Table of calculated density, formation energy and volume per atom: crystals that contain tantalum

Calculations with PBE in VASP were carried out for 11 crystals that contain tantalum. The resulting density, formation energy and volume per atom are summarized in the table.

```
crystal            density (g/cm³)  formation energy (eV/atom)  volume per atom (Å³)
Ta2NbCo8Mo (P3m1)             11.3                      -0.147                 12.54
TiTaNbNi9 (P4mm)               9.6                      -0.273                 12.26
TaWMoN3 (P3m1)                13.2                      -0.501                 10.53
HfTaAlC (P-3m1)               10.6                      -0.638                 15.55
Ta2CN (Pmma)                  14.5                      -0.782                 11.09
HfTa3N4 (P4/mmm)              14.7                      -1.071                 11.00
TaNbAg2O6 (Cm)                 7.6                      -1.926                 12.82
LuTaN2F2 (P-4m2)               9.6                      -2.229                 12.12
Ta2NbBiO10 (Pm)                6.6                      -2.232                 14.88
Ta2MnFeO8 (Cm)                 6.4                      -2.257                 12.96
TaVO5 (Pmm2)                   5.6                      -2.543                 13.32
```

Crystals with a larger volume per atom tend to have a lower density. An exception to this tendency is provided by HfTaAlC and TaNbAg2O6: HfTaAlC has the larger volume per atom of the two (15.55 Å³ against 12.82 Å³), yet its density (10.6 g/cm³) is higher than that of TaNbAg2O6 (7.6 g/cm³). The higher density of HfTaAlC compared with TaNbAg2O6 is due to its heavier atoms, with a mean atomic mass of 99.6 u against 58.6 u. This outweighs the larger volume per atom of HfTaAlC. Ta2NbCo8Mo and LuTaN2F2 likewise run counter to the trend, since for Ta2NbCo8Mo a larger volume per atom (12.54 Å³ versus 12.12 Å³) is accompanied by a higher density (11.3 g/cm³ versus 9.6 g/cm³). For Ta2NbCo8Mo, a larger volume per atom is found than for LuTaN2F2, yet its density is higher. Its atoms are on average heavier, at 85.2 u against 70.3 u, and this accounts for the difference. Averaged over the 4 crystals that contain oxygen, the density is 6.5 g/cm³. For the other crystals, the average is 11.9 g/cm³. Values of the density range from 5.6 g/cm³ for TaVO5 to 14.7 g/cm³ for HfTa3N4.